# Computed elastic constant C33 and elastic constant C11 for a set of crystals of space group R-3m

In the table, 15 crystals of space group R-3m are listed together with their elastic constant C33 and elastic constant C11, obtained from LDA calculations performed in the unnamed plane-wave code.

```
crystal   C33 (GPa)  C11 (GPa)
Na2BrCl          44         49
Au2BrCl          68         90
Li2BrCl          69         69
Ag2BrCl          72         81
Sn2SeS3          93         79
Tl4C3           118        157
LaCo2Ge         152        223
Sc4C3           192        182
LiCoO2          239        395
NaCoO2          244        368
AuPt            330        363
Cu4Pt           338        372
Sc3In2N5        393        420
Y2ScAlN4        416        365
YTaC2           451        452
```

When the crystals are compared in pairs, the one with the higher elastic constant C11 usually also has the higher elastic constant C33. A counterexample is LiCoO2, whose elastic constant C11 (395 GPa) is higher than that of Y2ScAlN4 (365 GPa) but whose elastic constant C33 (239 GPa) is lower than the value for Y2ScAlN4 (416 GPa).

Similarly, the results for Au2BrCl and Sn2SeS3 do not fit the tendency. With 90 GPa and 79 GPa, respectively, the elastic constant C11 is higher for Au2BrCl, but the elastic constant C33 of Au2BrCl, 68 GPa, is lower than that of Sn2SeS3, 93 GPa. The elastic constants C11 range from 49 GPa for Na2BrCl to 452 GPa for YTaC2. A comparison of NaCoO2 and Y2ScAlN4 shows that a similar elastic constant C11 (368 GPa, 365 GPa) does not imply a similar elastic constant C33 (244 GPa, 416 GPa). For the subset of 4 crystals that contain chlorine, the average elastic constant C11 amounts to 72 GPa, whereas the other crystals average 307 GPa.